**On the lattice parameter c, volume per atom and elastic constant C44 of crystals with the wurtzite structure**

For 11 crystals with the wurtzite structure, the lattice parameter c, volume per atom and elastic constant C44 were calculated in MACE with MACE-MPA-0, and the table collects the results.

```
crystal  c (Å)  volume per atom (Å³)  C44 (GPa)
GaN       5.25                 11.68       83.6
InSb      7.61                 36.09       16.8
SnC       5.92                 16.31       40.0
CdO       5.80                 17.03       19.3
BeO       4.43                  7.07      101.1
BN        4.18                  5.85      258.0
GaSb      7.13                 29.72       23.1
MgSe      6.89                 27.12       16.9
AlSb      7.17                 29.94       22.5
AlN       5.03                 10.68      101.4
BeSe      6.05                 17.90       39.1
```

Of all entries, the volume per atom was largest for InSb (36.09 Å³) and smallest for BN (5.85 Å³). As a tendency, crystals with a larger lattice parameter c also showed a larger volume per atom. This did not hold for SnC and CdO. SnC had a larger lattice parameter c (5.92 Å, against 5.80 Å for CdO), and yet its volume per atom was smaller: 16.31 Å³ against 17.03 Å³. Along BN 5.85 Å³, AlN 10.68 Å³, GaN 11.68 Å³, with one element stepping down its group, each step raised the volume per atom.